# Crystals that contain palladium: computed Young's modulus, elastic constant C11 and transverse speed of sound

Calculations with PBEsol in the unnamed code were carried out for 10 crystals that contain palladium, and the resulting Young's modulus, elastic constant C11 and transverse speed of sound are collected in the table.

| crystal | Young's modulus (GPa) | C11 (GPa) | transverse speed of sound (km/s) |
|---|---|---|---|
| Ta3Pd (Pm-3n) | 244.56 | 428.9 | 2.41 |
| Ta8Pd (I4/mmm) | 205.02 | 301.3 | 2.15 |
| ZrPdSi (P-62m) | 213.58 | 263.8 | 3.26 |
| InPd6Sn (Fm-3m) | 145.15 | 215.3 | 2.15 |
| InAu2Pd (P4/mmm) | 85.25 | 181.8 | 1.42 |
| BaPd5 (P6/mmm) | 130.79 | 165.7 | 2.23 |
| AuPdSnSb (P3m1) | 81.32 | 136.8 | 1.67 |
| KPdF3 (cubic perovskite) | 55.67 | 134.3 | 2.13 |
| PdPb (NiAs type) | 70.88 | 115.9 | 1.46 |
| Rb4PdPt (R-3m) | 15.53 | 20.6 | 1.16 |

- On the whole, Young's modulus increases along with elastic constant C11: where the elastic constant C11 is higher, the Young's modulus is usually higher too.
- A counterexample is given by Ta8Pd and ZrPdSi. Although Ta8Pd has the higher elastic constant C11 (301.3 GPa against 263.8 GPa), a lower Young's modulus is obtained for it (205.02 GPa against 213.58 GPa).
- The highest Young's modulus in the table is found for Ta3Pd (244.56 GPa), and the lowest Young's modulus for Rb4PdPt (15.53 GPa).